The following table reports calculated volume per atom, density and lattice parameter c for 10 crystals of space group P6mm, obtained with PBEsol in VASP. The mean atomic mass is included for reference and is fixed by the formula, independent of the calculations.

```
crystal	mean atomic mass (u)	volume per atom (Å³)	density (g/cm³)	c (Å)
BaLaAl2Si2	64.4	25.2	4.25	9.242
Ni2HgSn	109.2	16.8	10.76	8.615
BaW6O18	61.1	14.5	6.99	7.622
TlW6O18	63.8	14.5	7.30	7.618
ZrCo6SiGe5	64.3	12.6	8.48	7.674
HfCo6SiGe5	71.0	12.5	9.41	7.672
TiCo6SiGe5	61.0	12.3	8.23	7.618
NbCo6Si3Ge3	57.6	12.0	7.97	7.547
TiCo6Si3Ge3	54.1	11.9	7.53	7.519
VCo6Si3Ge3	54.4	11.8	7.66	7.499
```

For the majority of entries, a crystal whose volume per atom is larger than that of another also has a larger lattice parameter c. Comparing TlW6O18 and HfCo6SiGe5 shows a deviation from this behaviour, since TlW6O18 combines a larger volume per atom (14.5 Å³ against 12.5 Å³) with a lattice parameter c that is smaller (7.618 Å against 7.672 Å). For the 6 crystals that contain germanium, we obtain a mean volume per atom of 12.2 Å³, while the rest average 17.8 Å³.

Whether all of these crystals can actually be made is not something these calculations can show, and some are known only on paper.